### Calculated minimum direct gaps for crystals of two elements

For 8 crystals of two elements, we calculated the minimum direct gaps with AM05, running ABINIT 10.8.3. Here is what came out. All geometries come from an earlier relaxation with PBE. Unlike the other columns, the mean atomic mass comes straight from the formula rather than from the calculations.

\begin{tabular}{lrr}
\hline
crystal & mean atomic mass (u) & minimum direct gap (eV) \\
\hline
BN (wurtzite) & 12.4 & 8.190 \\
SiC (P6\_3mc) & 20.0 & 3.046 \\
SiC (wurtzite) & 20.0 & 3.834 \\
GeO2 (I4\_1/amd) & 34.9 & 2.466 \\
Si9Sn (I-4) & 37.1 & 1.144 \\
Ta2O5 (I4/mmm) & 63.1 & 1.595 \\
K2Te (antifluorite) & 68.6 & 2.269 \\
Rb2Te (antifluorite) & 99.5 & 2.156 \\
\hline
\end{tabular}

The minimum direct gap is largest for BN and smallest for Si9Sn, with values of 8.190 eV and 1.144 eV. Where the minimum direct gap is larger, the mean atomic mass is usually lower. A case that breaks the pattern is K2Te next to Si9Sn. Its minimum direct gap is larger, 2.269 eV compared with 1.144 eV, and still its mean atomic mass is higher, 68.6 u compared with 37.1 u.